Computed work function and surface energy of selected films that contain hafnium

Calculated values of work function and surface energy are given below for 13 films that contain hafnium. All were obtained with PBE in GPAW.

| crystal | crystal structure | film | work function (eV) | surface energy (J/m²) |
|---|---|---|---|---|
| Hf3WO8(010) | Cmmm | 6.9 Å | 3.265 | 0.73 |
| SrHfZn2(110) | P4/mmm | 4.9 Å | 3.128 | 0.80 |
| SrSc2HfGe2(100) | I4mm | 6.3 Å | 3.291 | 0.98 |
| HfGaAu(11-20) | P-6m2 | 8.9 Å | 4.562 | 1.48 |
| HfGaNi2As(100) | I4mm | 5.7 Å | 4.361 | 1.49 |
| HfTiN2(10-10) | P-3m1 | 8.0 Å | 4.021 | 1.64 |
| HfCoSi(110) | half-Heusler | 10.2 Å | 3.902 | 1.69 |
| ZrHf(11-20) | WC type | 8.0 Å | 3.125 | 1.76 |
| ZrHfH4(010) | C2/m | 5.3 Å | 2.727 | 1.82 |
| HfC(110) | zinc blende | 5.4 Å | 3.393 | 1.99 |
| ZrHfN(010) | Cmmm | 7.7 Å | 3.309 | 2.09 |
| Hf4CuAu(100) | C2/m | 11.4 Å | 3.996 | 2.65 |
| ZrHfCN(11-20) | P3m1 | 6.4 Å | 3.506 | 2.72 |

Of the crystals listed, ZrHfCN(11-20) has the highest surface energy, at 2.72 J/m², and Hf3WO8(010) the lowest, at 0.73 J/m². A clear connection between the work function and the surface energy is not apparent in these data. Averaged over the 3 crystals that contain nitrogen, the surface energy is 2.15 J/m². For the remaining crystals the average is 1.54 J/m².